Using VASP and PBE, the formation energy and density were calculated for 17 crystals of space group Pmm2, as listed in the table below.

| crystal | formation energy (eV/atom) | density (g/cm³) |
|---|---|---|
| Si3Ge2SnC2 | 0.388 | 4.583 |
| Co3Ag3Sn2 | 0.230 | 9.333 |
| AlSb3As2P2 | 0.001 | 5.167 |
| In5PdSn2 | −0.029 | 7.528 |
| IrRu3 | −0.045 | 14.761 |
| GaIn2Au3Sb2 | −0.050 | 9.324 |
| Ge8Te3Se3S2 | −0.130 | 5.330 |
| Li3Ag3Sn2 | −0.264 | 6.555 |
| ZrNi6Mo | −0.269 | 8.924 |
| MgCuPI | −0.290 | 3.855 |
| TiTaGe2 | −0.291 | 9.328 |
| Co2Ni2As3P | −0.306 | 7.448 |
| Y2Sc3Al2InN8 | −1.246 | 5.178 |
| YSc6AlN8 | −1.723 | 4.447 |
| CaZr2PbO6 | −2.860 | 5.915 |
| Ba2ZrTiO6 | −3.188 | 5.888 |
| Ba2SrZr3O9 | −3.288 | 5.757 |

The formation energy and the density vary largely independently of each other across the table. On average, the density comes to 4.931 g/cm³ for the 3 crystals that contain aluminium and to 7.466 g/cm³ for the remaining ones.

With PBE, expect volumes slightly above measured values and densities slightly below them.